### Calculated values of defect formation energy, maximum shift of a host atom, outward shift of the neighbours and gap between filled and empty levels, point defects in crystals that contain calcium

Below are the defect formation energy, maximum shift of a host atom, outward shift of the neighbours and gap between filled and empty levels of 7 point defects in crystals that contain calcium. All values come from PBEsol calculations run in VASP.

```
crystal,crystal structure,defect,defect formation energy (eV),max. shift of a host atom (Å),mean outward shift of neighbours (Å),gap between filled and empty levels (eV)
CaLiP,P-62m,"P vacancy (next to 3 Ca and 6 Li), cell of 26 atoms",4.159,0.09,0.05,0.0
K3Ca2SbO6,Fddd,"Ca vacancy, cell of 23 atoms",8.685,0.20,0.17,0.0
Ca2BrN,R-3m,"N vacancy, cell of 27 atoms",3.715,0.15,0.15,0.0
CaMg3H8,Immm,"Mg vacancy (site 1 of 2), cell of 23 atoms",4.853,0.86,0.37,0.3
CaPbF4,R-3m,"Ca vacancy, −1% biaxial strain in the (0001) plane, cell of 23 atoms",9.991,0.48,0.42,1.0
CaWO4,I4_1/a,"W vacancy, cell of 23 atoms",12.210,1.07,0.59,0.7
CaCl2,Pnnm,"Ca vacancy, cell of 23 atoms",9.903,0.76,0.34,0.6
```

Crystals with a larger gap between filled and empty levels tend to have a larger outward shift of the neighbours as well, though not without exception. One exception is the Ca vacancy in CaPbF4 compared with the W vacancy in CaWO4. Its gap between filled and empty levels of 1.0 eV exceeds the 0.7 eV of the W vacancy in CaWO4, while its outward shift of the neighbours of 0.42 Å is smaller than the 0.59 Å of the W vacancy in CaWO4.